### Table of density and net spin moment per atom for crystals that contain vanadium

For 9 crystals that contain vanadium, the density and net spin moment per atom were calculated with PBEsol using Quantum ESPRESSO, and the results are collected in the table below.

| crystal | structure | density (g/cm³) | net moment per atom (μB) |
|---|---|---|---|
| VWCN | I-4m2 | 11.5 | 0.0 |
| VIr3O6 | R3 | 11.3 | 0.2 |
| VPbO3 | cubic perovskite | 8.9 | 0.1 |
| VFeCo2N | Pmmm | 7.8 | 0.6 |
| V4Mn4N | Imm2 | 7.4 | 0.2 |
| Zr2VN | P6_3/mmc | 6.6 | 0.3 |
| HfTi2VO8 | P-1 | 5.9 | 0.1 |
| CsVBr3 | P6_3/mmc | 4.6 | 0.6 |
| VMnCuF6 | P4_2nm | 4.3 | 0.8 |

Crystals with a higher density generally have a smaller net spin moment per atom, although the trend is not without exceptions. VFeCo2N and HfTi2VO8 go against this tendency. VFeCo2N has the higher density (7.8 g/cm³ against 5.9 g/cm³), yet its net spin moment per atom is larger (0.6 μB against 0.1 μB). VWCN tops the table for density with 11.5 g/cm³, while VMnCuF6 comes last with 4.3 g/cm³.